### Calculated band gaps of crystals of three elements

We ran PBE calculations in GPAW 26.7.0 for 7 crystals of three elements. The table shows the resulting band gaps. The relaxed structures come from r2SCAN. The mean atomic mass was not computed. It is taken from each formula.

| crystal | mean atomic mass (u) | band gap (eV) |
|---|---|---|
| YAlF6 (P4/mmm) | 29 | 6.515 |
| Rb2ZrCl6 (Fm-3m) | 53 | 3.570 |
| TaPO5 (C2/c) | 42 | 3.444 |
| TiZnO3 (R-3) | 32 | 3.100 |
| CsCrS2 (R-3m) | 62 | 0.976 |
| Zr4Se5S3 (P1) | 71 | 0.425 |
| Rb3AuO (Pm-3m) | 94 | 0.168 |

- A larger band gap tends to go with a lower mean atomic mass.
- Not all crystals follow this. Rb2ZrCl6 has a larger band gap than TiZnO3, 3.570 eV against 3.100 eV. Its mean atomic mass, 53 u, is still higher than the 32 u of TiZnO3.
- Of all crystals here, YAlF6 has the largest band gap (6.515 eV) and Rb3AuO the smallest band gap (0.168 eV).